### Table of effective hole mass, effective electron mass and minimum direct gap, crystals of space group I-42d

The table lists 9 crystals of space group I-42d with their effective hole mass, effective electron mass and minimum direct gap, calculated with GLLB-SC in GPAW 26.7.0. Geometries: relaxed earlier with PBEsol. The mean atomic mass requires no calculation beyond the formula.

| crystal | hole mass (mₑ) | electron mass (mₑ) | mean atomic mass (u) | minimum direct gap (eV) |
|---|---|---|---|---|
| InAlSb2 | 0.1 | 0.06 | 96.3 | 1.3 |
| ZnSnP2 | 0.2 | 0.10 | 61.5 | 1.7 |
| SiTe2 | 0.4 | 0.39 | 94.4 | 2.0 |
| ZnSiP2 | 0.3 | 0.36 | 38.9 | 2.2 |
| AgGaS2 | 0.5 | 0.18 | 60.4 | 2.2 |
| LiInTe2 | 0.5 | 0.25 | 94.2 | 2.6 |
| LiGaTe2 | 0.4 | 0.51 | 83.0 | 2.9 |
| CuBS2 | 0.6 | 0.43 | 34.6 | 3.1 |
| CO2 | 1.6 | 1.07 | 14.7 | 12.1 |

As a rule, the minimum direct gap rises with the effective hole mass in this table. An exception is AgGaS2: its effective hole mass is larger than that of LiGaTe2 (0.5 mₑ against 0.4 mₑ), yet its minimum direct gap is smaller (2.2 eV against 2.9 eV). The minimum direct gap ranges from 1.3 eV for InAlSb2 to 12.1 eV for CO2.